The table below lists 10 crystals of space group R-3c with their degree of spin polarisation near the Fermi level and lattice parameter c. All values were calculated with PBEsol in VASP 6.6.1.

| crystal | degree of spin polarisation (%) | c (Å) |
|---|---|---|
| VBO3 | 100 | 14.38 |
| TiBO3 | 100 | 14.73 |
| MnBO3 | 100 | 14.45 |
| Cu2F3 | 99 | 14.48 |
| ScTiO3 | 73 | 12.85 |
| YTiO3 | 67 | 12.83 |
| YFeO3 | 67 | 12.47 |
| Co3C | 58 | 12.98 |
| NiAsO3 | 40 | 13.73 |
| YNiO3 | 15 | 12.26 |

Crystals that contain boron (3 of them) have a mean degree of spin polarisation near the Fermi level of 100 %, whereas the other crystals average 60 %. Crystals with a higher degree of spin polarisation near the Fermi level tend to have a larger lattice parameter c as well, though not in every case. Compare YTiO3 with NiAsO3: YTiO3 has a higher degree of spin polarisation near the Fermi level (67 % versus 40 %), and still its lattice parameter c of 12.83 Å is smaller than the 13.73 Å of NiAsO3.